The table lists the formation energy and density of 13 crystals that contain silicon, calculated with PBE in CP2K 2026.2.

```
crystal,formation energy (eV/atom),density (g/cm³)
Sr2TiSi2O8 (P4bm),-2.9894,3.7
MgSiO3 (Ibam),-2.6272,2.3
WSi2GeO8 (C2/m),-1.9718,6.3
SiGePb2O8 (Cmm2),-1.2798,7.5
LaCuSi (P6_3/mmc),-0.5930,5.8
Si3Ge3N8 (Pm),-0.5290,4.2
CoNiSi2 (Pmc2_1),-0.4796,6.0
HfTi2VSi4 (Pmm2),-0.4439,5.9
Ta3Ru3SiGe2 (P-6),-0.3994,12.2
HfTi2MoSi4 (Pmm2),-0.3915,6.4
HfTi2MoSi4 (Pmmm),-0.3819,6.5
Hf3WSi5Ge3 (P2),-0.3612,9.2
ZrMoSi2Ge2 (Amm2),-0.2400,6.7
```

The formation energy ranges from -2.9894 eV/atom for Sr2TiSi2O8 to -0.2400 eV/atom for ZrMoSi2Ge2. Crystals with a higher density tend to have a higher formation energy as well.

The trend does not hold for SiGePb2O8 compared with HfTi2VSi4. With a density of 7.5 g/cm³ against 5.9 g/cm³, SiGePb2O8 still has the lower formation energy, -1.2798 eV/atom against -0.4439 eV/atom. The 4 crystals that contain oxygen have a mean formation energy of -2.2170 eV/atom. For the others, the mean is -0.4244 eV/atom. WSi2GeO8 and HfTi2MoSi4 (Pmm2) are close in density, at 6.3 g/cm³ and 6.4 g/cm³, yet their formation energy differs markedly, -1.9718 eV/atom for WSi2GeO8 and -0.3915 eV/atom for HfTi2MoSi4 (Pmm2).